For 9 oxygen vacancies, maximum shift of a host atom and outward shift of the neighbours were calculated with SevenNet-0 using SevenNet 0.13.0. The results are given below.

| crystal | crystal structure | defect | max. shift of a host atom (Å) | mean outward shift of neighbours (Å) |
|---|---|---|---|---|
| Ba3Mn2O8 | R-3m | O vacancy (5-fold site), cell of 25 atoms | 0.816 | 0.8 |
| TiO2 | Pnma | O vacancy (3-fold site), cell of 23 atoms | 0.402 | 0.1 |
| Zr3GeO8 | I-42m | O vacancy (3-fold site), cell of 23 atoms | 0.219 | 0.1 |
| MgO | wurtzite | O vacancy, cell of 35 atoms | 0.071 | 0.0 |
| ZrHf2NbO8 | Amm2 | O vacancy (site 4 of 6), cell of 23 atoms | 0.400 | 0.0 |
| GeSnO4 | P2_1/c | O vacancy (next to 1 Ge and 2 Sn), cell of 23 atoms | 0.810 | 0.0 |
| Zn2CdO3 | P3m1 | O vacancy (next to 1 Cd and 3 Zn), cell of 23 atoms | 0.466 | -0.1 |
| SiO2 | P4_12_12 | O vacancy, cell of 23 atoms | 0.784 | -0.3 |
| NbIr2WO8 | Cmmm | O vacancy (next to 2 Ir and 1 Nb), cell of 23 atoms | 0.537 | -0.4 |

The outward shift of the neighbours ranges from -0.4 Å for the O vacancy in NbIr2WO8 to 0.8 Å for the O vacancy in Ba3Mn2O8. No clear relation between maximum shift of a host atom and outward shift of the neighbours is seen in this table. The O vacancy in Ba3Mn2O8 and the O vacancy in GeSnO4 are nearly matched in maximum shift of a host atom, at 0.816 Å and 0.810 Å. Their outward shift of the neighbours values, 0.8 Å and 0.0 Å, are not.